Below are 9 crystals of space group P3m1 that contain phosphorus with their band gaps. The values come from TPSS calculations in VASP 6.6.1. Structural relaxation had been carried out beforehand with PBEsol. Unlike the other columns, the mean atomic mass comes directly from the formula.

```json
[
  {"crystal": "GaAlP2", "mean atomic mass (u)": 39.66, "band gap (eV)": 1.59},
  {"crystal": "Al3AsP2", "mean atomic mass (u)": 36.30, "band gap (eV)": 1.40},
  {"crystal": "Al2InAs2P", "mean atomic mass (u)": 58.27, "band gap (eV)": 1.06},
  {"crystal": "AlB3P2N2", "mean atomic mass (u)": 18.67, "band gap (eV)": 0.92},
  {"crystal": "AlGa2In3P6", "mean atomic mass (u)": 58.06, "band gap (eV)": 0.88},
  {"crystal": "TaNb3P4", "mean atomic mass (u)": 72.95, "band gap (eV)": 0.00},
  {"crystal": "Ga3In3Sb2P4", "mean atomic mass (u)": 76.75, "band gap (eV)": 0.00},
  {"crystal": "InAu2As2P", "mean atomic mass (u)": 114.93, "band gap (eV)": 0.00},
  {"crystal": "Ga3PN2", "mean atomic mass (u)": 44.69, "band gap (eV)": 0.00}
]
```

Crystals that contain aluminium (5 of them) have an average band gap of 1.17 eV, and the others one of 0.00 eV. Where the band gap is larger, the mean atomic mass is mostly lower.

The tendency does not hold for GaAlP2 and AlB3P2N2. Although GaAlP2 has the larger band gap of the two (1.59 eV, 0.92 eV), its mean atomic mass of 39.66 u is higher than the 18.67 u of AlB3P2N2. Likewise, Al2InAs2P and Ga3PN2 do not follow the pattern. Al2InAs2P has the larger band gap, 1.06 eV against 0.00 eV. Its mean atomic mass, however, is higher than the one obtained for Ga3PN2: 58.27 u compared with 44.69 u.